### Calculated heat capacity at 300 K and minimum direct gap for crystals that contain boron

The table lists the heat capacity at 300 K and minimum direct gap of 8 crystals that contain boron, calculated with PBEsol in VASP.

<table>
<tr><th>crystal</th><th>structure</th><th>isobaric heat capacity at 300 K (J/(K·mol of atoms))</th><th>minimum direct gap (eV)</th></tr>
<tr><td>B3PN2</td><td>Imm2</td><td>12</td><td>0.5</td></tr>
<tr><td>AlB2As3</td><td>I-4m2</td><td>19</td><td>0.6</td></tr>
<tr><td>B4SbP3</td><td>P-43m</td><td>16</td><td>0.8</td></tr>
<tr><td>B3AsN2</td><td>I-4m2</td><td>13</td><td>0.8</td></tr>
<tr><td>B3Sb2As</td><td>Imm2</td><td>18</td><td>1.2</td></tr>
<tr><td>GaBP2</td><td>R3m</td><td>19</td><td>1.2</td></tr>
<tr><td>B4PN3</td><td>Cm</td><td>11</td><td>1.8</td></tr>
<tr><td>GaBN2</td><td>P-4m2</td><td>14</td><td>3.5</td></tr>
</table>

The largest minimum direct gap belongs to GaBN2, the smallest to B3PN2. Across these entries, heat capacity at 300 K and minimum direct gap vary without a clear connection.